## Results for crystals of three elements: elastic constant C33 and volume per atom

For this part of the work we calculated the elastic constant C33 and volume per atom of 18 crystals of three elements, using PET-OMAD-S as implemented in UPET 0.3.1, and the results are collected in the table below. The mean atomic mass in the table is not a result of the calculations but follows directly from the formula.

| crystal | mean atomic mass (u) | C33 (GPa) | volume per atom (Å³) |
|---|---|---|---|
| TaRh2Ir (P4/mmm) | 144.75 | 460 | 14.34 |
| Ge2SnPb (R3m) | 117.79 | 78 | 30.10 |
| NbCu3Te4 (I-42m) | 99.24 | 72 | 26.43 |
| Ga2CuIr (P4/mmm) | 98.80 | 241 | 13.50 |
| LiSbTe2 (R-3m) | 95.97 | 51 | 27.31 |
| W3MoN4 (P-6m2) | 87.94 | 576 | 10.05 |
| Ti2AlW (P4_2/mmc) | 76.64 | 298 | 15.59 |
| SrCuGe3 (I4mm) | 73.81 | 110 | 19.53 |
| LaCuO2 (R-3m) | 58.61 | 191 | 18.01 |
| ReW2O9 (P-3m1) | 58.16 | 326 | 13.58 |
| RuMoN2 (P6_3/mmc) | 56.26 | 613 | 9.72 |
| GaInN2 (P3m1) | 53.14 | 300 | 13.43 |
| CrIn6O12 (R-3) | 49.10 | 263 | 11.98 |
| Nb4CN4 (I4/m) | 48.85 | 637 | 11.27 |
| CaCu2Si2 (I4/mmm) | 44.67 | 187 | 15.71 |
| Na2CuCl3 (P-3m1) | 35.98 | 59 | 19.46 |
| ZnBeS2 (I-42d) | 34.63 | 121 | 16.48 |
| Al3P3N8 (R-3m) | 20.42 | 693 | 8.34 |

The highest elastic constant C33 in the table belongs to Al3P3N8 (693 GPa), and the lowest to LiSbTe2 (51 GPa). Looking across the table, the elastic constant C33 and the volume per atom mostly move in opposite directions, so that a higher elastic constant C33 usually comes with a smaller volume per atom. Against this trend, TaRh2Ir combines a higher elastic constant C33 than CrIn6O12 (460 GPa versus 263 GPa) with a volume per atom that is larger (14.34 Å³ versus 11.98 Å³).